We calculate the densities of states near the Fermi level of 8 crystals with the rock-salt structure with PBE, running PySCF 2.15.1, and collect the results in this table. The calculations start from structures already relaxed with PBEsol. Unlike the other columns, the mean atomic mass follows from the formula rather than from the calculations.

```
crystal  DOS within 0.2 eV of the Fermi level (states/eV per atom)  mean atomic mass (u)
SnAs                                                         0.305                 96.82
LaSb                                                         0.158                130.34
YSb                                                          0.143                105.33
HfC                                                          0.133                 95.25
ScP                                                          0.127                 37.97
GdP                                                          0.115                 94.11
YAs                                                          0.110                 81.91
GdN                                                          0.046                 85.63
```

The table's highest density of states near the Fermi level belongs to SnAs (0.305 states/eV per atom), its lowest to GdN (0.046 states/eV per atom). As a rule, though not without exceptions, the density of states near the Fermi level is higher where the mean atomic mass is higher. The tendency does not hold for GdN and ScP. Although GdN has a higher mean atomic mass (85.63 u, against 37.97 u for ScP), its density of states near the Fermi level of 0.046 states/eV per atom is lower than the 0.127 states/eV per atom of ScP.